**Table of volume per atom, band gap and density for crystals that contain phosphorus**

This entry covers 6 crystals that contain phosphorus. Their volume per atom, band gap and density come from vdW-DF3-opt2 calculations run in Quantum ESPRESSO 7.5. The mean atomic mass needs no calculation, since the formula alone fixes it.

| crystal | structure | mean atomic mass (u) | volume per atom (Å³) | band gap (eV) | density (g/cm³) |
|---|---|---|---|---|---|
| PH13C16O2 | P-1 | 8.4 | 9.2 | 1.1 | 1.5 |
| Al4PN3 | Pm-3m | 22.6 | 10.5 | 0.6 | 3.6 |
| AlGaPN | P3m1 | 35.4 | 15.7 | 0.0 | 3.7 |
| Ga4SbP3 | P-43m | 61.7 | 22.4 | 0.3 | 4.6 |
| AlGaSbP | P3m1 | 62.4 | 24.6 | 0.2 | 4.2 |
| Ga2In4As3P3 | P3m1 | 76.4 | 25.6 | 0.0 | 5.0 |

Of all the crystals listed, Ga2In4As3P3 comes out with the largest volume per atom (25.6 Å³), while PH13C16O2 has the smallest (9.2 Å³). Sorted by volume per atom, the crystals stand in exactly the same order as sorted by mean atomic mass, without a single exception.